# Table of band gaps for crystals that contain magnesium

Using VASP with B3PW91, band gaps were calculated for 7 crystals that contain magnesium. The table gives the results. The crystal structures were relaxed beforehand with HSE06. The mean atomic mass is not a calculated result. It follows directly from the formula.

```
crystal	structure	mean atomic mass (u)	band gap (eV)
MgCu2GeSe4	I-4	67	1.68
MgCdS2	P3m1	50	3.36
MgVSbO6	Cm	33	3.77
MgVPO6	Cm	22	4.16
MgTaVO6	Cm	39	4.32
MgNbVO6	Cm	29	4.44
MgMnF6	Fm-3m	24	5.07
```

Of all entries, MgMnF6 has the largest band gap (5.07 eV) and MgCu2GeSe4 the smallest (1.68 eV). In general, the band gap falls as the mean atomic mass rises, with a few departures. Compare MgNbVO6 with MgVPO6. The mean atomic mass of MgNbVO6 is 29 u, that of MgVPO6 22 u, and yet the band gap of MgNbVO6 (4.44 eV) is larger than that of MgVPO6 (4.16 eV).